For 12 crystals that contain aluminium, the table gives the densities of states near the Fermi level. The calculations used PBEsol as implemented in CP2K. Structural relaxation had been done with r2SCAN before these calculations. The mean atomic mass is not a calculated result. It follows from the formula.

```
crystal	DOS within 0.2 eV of the Fermi level (states/eV per atom)	mean atomic mass (u)
TaNb2Al2W3 (C2)	0.990	121.53
Hf4Al3 (P6/mmm)	0.409	113.56
LuAl2InAs4 (P4/mmm)	0.330	80.43
AlCu8 (I4/mmm)	0.332	59.48
Al4CoNiRu2 (I4/mmm)	0.510	53.46
Sc3Al3Ga2Ru (P-62m)	0.534	50.70
La2AlRuO6 (P4/mmm)	0.292	50.19
NbAl5Ni4 (P4/mmm)	0.385	46.26
LuYAl4C4 (P4/m)	0.279	41.98
NaAlGe (P4/nmm)	0.152	40.87
NbAlN2 (R-3m)	0.221	36.98
ScAlSiO (R-3m)	0.129	29.01
```

- TaNb2Al2W3 has the highest density of states near the Fermi level, at 0.990 states/eV per atom, and ScAlSiO the lowest, at 0.129 states/eV per atom.
- Crystals with a higher density of states near the Fermi level mostly have a higher mean atomic mass as well.
- Sc3Al3Ga2Ru and LuAl2InAs4 go against this tendency. The density of states near the Fermi level of Sc3Al3Ga2Ru is higher (0.534 states/eV per atom against 0.330 states/eV per atom), yet its mean atomic mass is lower (50.70 u against 80.43 u).
- The 3 crystals that contain niobium have a mean density of states near the Fermi level of 0.532 states/eV per atom. The others have a mean of 0.330 states/eV per atom.